For 10 crystals of space group R-3m we list here the formation energy, density and mean nearest-neighbour distance, which were obtained from calculations with LDA, carried out in VASP. Of the quantities in the table, only the mean atomic mass is not a calculated result, being given by the formula of each crystal.

```
crystal,formation energy (eV/atom),density (g/cm³),mean nearest-neighbour distance (Å),mean atomic mass (u)
SrCaO2,-3.2291,4.5,2.4267,39.9
K2Sn2O3,-1.7010,4.3,2.2787,51.9
Al5P2N3,-0.7977,3.7,2.1593,23.9
Ba2HN,-0.7510,5.4,2.7601,72.4
CoNiSi4,-0.5777,5.1,2.2791,38.3
CoPtSi4,-0.5691,7.3,2.3091,61.1
CoPdSi4,-0.4691,5.6,2.3059,46.3
Sn4Te3Se,-0.3143,6.7,3.0613,117.1
Al5Ni2,-0.2801,4.4,2.4729,36.0
SnSb2Te4,-0.1683,6.7,3.0406,124.7
```

The largest mean nearest-neighbour distance in the table belongs to Sn4Te3Se and the smallest to Al5P2N3, the two values being 3.0613 Å and 2.1593 Å. The mean nearest-neighbour distance broadly follows the mean atomic mass, so that crystals whose mean atomic mass is higher tend to have a mean nearest-neighbour distance that is larger too. A departure from this tendency is seen for K2Sn2O3 and Al5Ni2. Of the two, K2Sn2O3 has the higher mean atomic mass, 51.9 u compared with 36.0 u, whereas its mean nearest-neighbour distance, 2.2787 Å, is smaller than the 2.4729 Å of Al5Ni2. In the series CoNiSi4 2.2791 Å, CoPdSi4 2.3059 Å, CoPtSi4 2.3091 Å, where only one element changes as one moves down a group of the periodic table, the mean nearest-neighbour distance rises at each step.